Results for point defects in crystals that contain silicon: density of states near the Fermi level and change in volume per atom

Listed are 8 point defects in crystals that contain silicon with their density of states near the Fermi level and change in volume per atom, as calculated by LDA in GPAW.

| crystal | crystal structure | defect | DOS within 0.4 eV of the Fermi level (states/eV per atom) | change in volume (%) |
|---|---|---|---|---|
| TiMoSi2 | Pmn2_1 | 25% Zr | 0.573 | 2.7 |
| TaSiC2 | P6_3mc | 25% N | 0.488 | -2.3 |
| PtSi | Pnma | 25% Zr | 0.472 | 6.7 |
| NbSiC2 | P6_3mc | Sc-doped, cell of 32 atoms | 0.346 | 0.6 |
| Si4GeSn3 | P2 | 25% Bi | 0.196 | 9.4 |
| WSi2 | I4/mmm | As-doped, cell of 27 atoms | 0.164 | 0.9 |
| Si7Ge6C | Cm | 14.3% Ga | 0.161 | 0.8 |
| MoSiGe | Pmn2_1 | 25% W | 0.124 | 0.1 |

No consistent tendency linking the change in volume per atom to the density of states near the Fermi level is observed in the table. For TiMoSi2 with 25% Zr, a density of states near the Fermi level of 0.573 states/eV per atom is obtained, the highest in the table. The lowest, 0.124 states/eV per atom, is obtained for MoSiGe with 25% W.